This table holds calculated volumes per atom for 9 crystals of space group I4/mmm. The calculations used PBEsol and were run in VASP. The mean atomic mass in the table is not a result of the calculations. It follows from the formula of each crystal.

```
crystal,volume per atom (Å³),mean atomic mass (u)
PdPt2,14.8,165.5
AlO,12.8,21.5
In3Ag,22.6,113.1
Ba4TiRuSn2O12,13.4,56.4
Li3Ag2F5,10.4,33.2
AlAg3,16.2,87.6
Ag2SnBr4Cl2,25.8,80.6
K2NiF4,14.8,30.4
AgPb3,26.6,182.4
```

Crystals with a larger volume per atom mostly have a higher mean atomic mass as well. Against this trend, Ag2SnBr4Cl2 has a mean atomic mass of 80.6 u, which is lower than the 165.5 u of PdPt2, although its volume per atom of 25.8 Å³ is larger than the 14.8 Å³ of PdPt2.